The table below lists the ionisation energy, minimum direct gap and electron affinity of 13 films with (11-20) faces, all calculated with PBEsol+D3(BJ) in GPAW. The geometries used here come from earlier relaxations with PBE.

```
crystal          crystal structure   film  ionisation energy (eV)  minimum direct gap (eV)  electron affinity (eV)
Zn2SeS(11-20)                 P3m1  4.0 Å                   6.077                    2.994                    3.08
ZnCdSeS(11-20)                P3m1  6.2 Å                   6.022                    1.978                    4.04
GaAlN2(11-20)                 P3m1  7.9 Å                   5.760                    2.066                    3.69
GaInP2(11-20)                  R3m  4.1 Å                   5.585                    1.986                    3.71
ZnSiN2(11-20)                  R3m  9.2 Å                   5.472                    1.123                    4.35
AlInAs2(11-20)                 R3m  8.4 Å                   5.211                    1.212                    4.01
HgGeAsN(11-20)                P3m1  3.9 Å                   5.186                    1.788                    3.58
HgZnTe2(11-20)                 R3m  9.0 Å                   5.144                    1.059                    4.09
Al2SbAs(11-20)                 R3m  8.5 Å                   5.105                    1.280                    4.22
In2AsP(11-20)                  R3m  6.4 Å                   5.102                    0.863                    4.53
GaInSbAs(11-20)                R3m  4.4 Å                   5.046                    1.465                    3.85
SiPbC2(11-20)                  R3m  3.4 Å                   4.926                    0.656                    4.31
Cs2HF(11-20)                  R-3m  8.8 Å                   3.082                    2.465                    0.68
```

The minimum direct gap is largest for Zn2SeS(11-20) (2.994 eV) and smallest for SiPbC2(11-20) (0.656 eV). On the whole, crystals with a larger electron affinity tend to have a smaller minimum direct gap, although the trend is not without exceptions. A counterexample is ZnCdSeS(11-20), whose electron affinity (4.04 eV) is larger than that of GaInSbAs(11-20) (3.85 eV) but whose minimum direct gap (1.978 eV) is larger than the value for GaInSbAs(11-20) (1.465 eV). The same holds for GaInP2(11-20) relative to HgGeAsN(11-20), where the electron affinity is larger for GaInP2(11-20) (3.71 eV versus 3.58 eV) while the minimum direct gap is larger for GaInP2(11-20), at 1.986 eV against 1.788 eV.